**Calculated minimum direct gap and mean nearest-neighbour distance for sheets that contain selenium**

The table lists the minimum direct gap and mean nearest-neighbour distance of 13 sheets that contain selenium, all calculated with PW91 in SIESTA.

```
crystal     minimum direct gap (eV)  mean nearest-neighbour distance (Å)
PdPtSe2S2                      1.37                                 2.33
W2MoSe2S4                      1.63                                 2.46
PtSe2                          1.52                                 2.56
Mg2SnSe6S                      1.50                                 2.57
PtSnSe4                        1.44                                 2.59
ZrSeS                          1.25                                 2.62
Mg2SnTeSe6                     0.85                                 2.66
HfSe2                          1.50                                 2.69
SbAsTeSe2                      0.93                                 2.83
InSbTeSe2                      1.14                                 2.87
InSnBiSe4                      1.03                                 2.90
SnBiSbSe4                      0.96                                 2.94
BiSbTe2Se                      1.06                                 3.03
```

No crystal in the table exceeds BiSbTe2Se in mean nearest-neighbour distance (3.03 Å), and none falls below PdPtSe2S2 (2.33 Å). Sorting the table by minimum direct gap shows the mean nearest-neighbour distance decreasing for the most part. An exception is BiSbTe2Se: its minimum direct gap is larger than that of Mg2SnTeSe6 (1.06 eV against 0.85 eV), yet its mean nearest-neighbour distance is larger (3.03 Å against 2.66 Å). The same holds for Mg2SnSe6S relative to PdPtSe2S2. Its minimum direct gap is larger (1.50 eV against 1.37 eV), while its mean nearest-neighbour distance is larger (2.57 Å against 2.33 Å).